# Computed formation energy and Fermi velocity of crystals of space group P4/mmm

The table below gives the formation energy and Fermi velocity of 9 crystals of space group P4/mmm, all calculated with LDA in the unnamed code.

```
crystal  formation energy (eV/atom)  mean Fermi velocity (×10⁵ m/s)
TiNbC2                       -0.812                           6.297
ZnAg                         -0.067                          14.696
InAuO2                       -0.372                           2.977
Sc2CoPb                      -0.409                           3.940
TiTaC2                       -0.873                           6.857
LiZn                         -0.151                          10.896
AlAuO2                       -1.293                           2.069
MnFe3                         0.049                           2.383
FeNiPt2                      -0.151                           3.175
```

The Fermi velocity ranges from 2.069 ×10⁵ m/s for AlAuO2 to 14.696 ×10⁵ m/s for ZnAg. Across these crystals, the formation energy says little about the Fermi velocity.